## Minimum direct gap and effective hole mass across crystals of three elements

For 6 crystals of three elements, the minimum direct gap and effective hole mass below were calculated with mBJ in VASP 6.6.1. All calculations use structures relaxed earlier with PBE.

| crystal | structure | minimum direct gap (eV) | hole mass (mₑ) |
|---|---|---|---|
| YScN2 | P3m1 | 2.70 | 0.54 |
| Sr2Ta2O7 | Fd-3m | 2.36 | 1.75 |
| Zn5HgS6 | P3m1 | 2.05 | 0.80 |
| K2AgSb | Cmcm | 2.05 | 2.11 |
| TiSiC2 | P6_3mc | 1.30 | 0.66 |
| ZnSiN2 | P3m1 | 1.20 | 0.83 |

The effective hole mass does not follow the minimum direct gap in any clear way here.